### Comparing effective hole mass and effective electron mass across crystals that contain selenium

To get a feel for how such data can be read, we start from a table of 13 crystals that contain selenium. Their effective hole mass and effective electron mass were calculated with GLLB-SC in GPAW. The geometry of each crystal was taken from a previous relaxation, which used r2SCAN as its method.

| crystal | hole mass (mₑ) | electron mass (mₑ) |
|---|---|---|
| MgHfSe3 (R-3) | 0.4 | 0.968 |
| SrSeS (Cmmm) | 1.0 | 0.737 |
| Zr2Hf2SeS7 (Cm) | 0.6 | 0.371 |
| Mg3Zn3SeS5 (P3m1) | 0.5 | 0.236 |
| Zn2BeSeS2 (P3m1) | 0.4 | 0.212 |
| SiSe2 (P6_222) | 0.9 | 0.207 |
| BeCd2SeS2 (Imm2) | 0.4 | 0.201 |
| SrMgSe2 (P4/mmm) | 0.4 | 0.196 |
| BeCd2SeS2 (P3m1) | 0.4 | 0.186 |
| Ga2CdSe4 (I-4) | 0.4 | 0.166 |
| Zn2Cd2SeS3 (P3m1) | 0.4 | 0.161 |
| Cd6Te3Se2S (P3m1) | 0.3 | 0.092 |
| ZnCd3Te2Se2 (Amm2) | 0.2 | 0.087 |

If we sort the table by effective electron mass, MgHfSe3 comes out on top with 0.968 mₑ, and ZnCd3Te2Se2 sits at the bottom with 0.087 mₑ. As a rule of thumb for this table, a larger effective hole mass mostly comes with a larger effective electron mass, even if not every pair of crystals follows it. We should not expect the rule to hold for every pair. For SiSe2 and MgHfSe3, the effective hole mass values are 0.9 mₑ and 0.4 mₑ, so SiSe2 has the larger one, but the effective electron mass values are 0.207 mₑ and 0.968 mₑ, and the effective electron mass of SiSe2 is smaller. Averaged over the 6 crystals that contain cadmium, the effective electron mass is 0.149 mₑ. For all the other crystals, the average is 0.418 mₑ.